Overview of ionisation energy, electron affinity and minimum direct gap in films with (100) faces

The values below are ionisation energy, electron affinity and minimum direct gap of 11 films with (100) faces, computed with RPBE as implemented in SIESTA 5.4.2. Before these calculations, all structures had been relaxed with PBEsol.

| crystal | crystal structure | film | ionisation energy (eV) | electron affinity (eV) | minimum direct gap (eV) |
|---|---|---|---|---|---|
| Mg5ZnO6(100) | C2/m | 6.3 Å | 4.7 | 1.33 | 3.551 |
| Sr2MgB2O6(100) | C2/m | 3.9 Å | 3.5 | 0.48 | 3.067 |
| Al2GaN3(100) | Cmc2_1 | 9.4 Å | 5.7 | 2.89 | 2.804 |
| Ga2O3(100) | C2/m | 6.0 Å | 6.9 | 4.53 | 2.362 |
| SiO2(100) | P2_1 | 13.1 Å | 6.3 | 4.68 | 1.669 |
| AlIn2Cu3O6(100) | C2/m | 5.1 Å | 5.2 | 4.06 | 1.252 |
| YSc2InN4(100) | I-4m2 | 9.3 Å | 3.3 | 2.21 | 1.084 |
| AlGa2SbAs2(100) | Imm2 | 8.3 Å | 4.6 | 3.74 | 0.931 |
| NaZnSb(100) | P4/nmm | 4.4 Å | 3.0 | 2.30 | 0.845 |
| HfSnS4(100) | P2_1 | 12.4 Å | 6.3 | 5.73 | 0.669 |
| KAg2SbTe4(100) | I-42m | 14.6 Å | 3.9 | 3.33 | 0.601 |

Where the electron affinity is larger, the ionisation energy is usually higher too. The tendency does not hold for AlGa2SbAs2(100) and Al2GaN3(100). With 3.74 eV against 2.89 eV, AlGa2SbAs2(100) leads in electron affinity, while its ionisation energy of 4.6 eV is lower than the 5.7 eV of Al2GaN3(100). For the 3 crystals that contain antimony, the mean ionisation energy comes to 3.8 eV. The remaining crystals average 5.2 eV.